Iron-doped crystals that contain oxygen: maximum gap near the Fermi level and maximum atomic spin moment

Listed below are 9 iron-doped crystals that contain oxygen with their maximum gap near the Fermi level and maximum atomic spin moment, all calculated in the unnamed plane-wave code with r2SCAN.

```
crystal    crystal structure                      defect  max. gap near the Fermi level (eV)  max. spin moment of an atom (μB)
MgAl2O4                 Cmcm  Fe-doped, cell of 42 atoms                               1.369                             3.523
Mg4NiO5                 C2/m  Fe-doped, cell of 50 atoms                               1.513                             3.518
BaLa2PdO5             P4/mbm  Fe-doped, cell of 36 atoms                               1.357                             3.440
SrSnO3                  Imma  Fe-doped, cell of 30 atoms                               0.735                             3.425
In2Si2O7                C2/m  Fe-doped, cell of 44 atoms                               0.965                             3.035
Ba2CoO4                 Pnma  Fe-doped, cell of 28 atoms                               0.421                             2.907
Al2SiGeO7                 Cm  Fe-doped, cell of 44 atoms                               0.931                             2.834
Ta2O5                   Cmmm  Fe-doped, cell of 28 atoms                               0.551                             2.170
WO3                   P4/ncc  Fe-doped, cell of 32 atoms                               0.414                             1.955
```

Of the crystals listed, Fe-doped Mg4NiO5 has the largest maximum gap near the Fermi level, at 1.513 eV, and Fe-doped WO3 the smallest, at 0.414 eV. The maximum atomic spin moment and the maximum gap near the Fermi level mostly rise together across the table.

Fe-doped MgAl2O4 runs against this: its maximum atomic spin moment is larger than that of Fe-doped Mg4NiO5 (3.523 μB against 3.518 μB), yet its maximum gap near the Fermi level is smaller (1.369 eV against 1.513 eV). The maximum atomic spin moment hardly separates Fe-doped BaLa2PdO5 from Fe-doped SrSnO3 (3.440 μB against 3.425 μB), while the maximum gap near the Fermi level does (1.357 eV against 0.735 eV).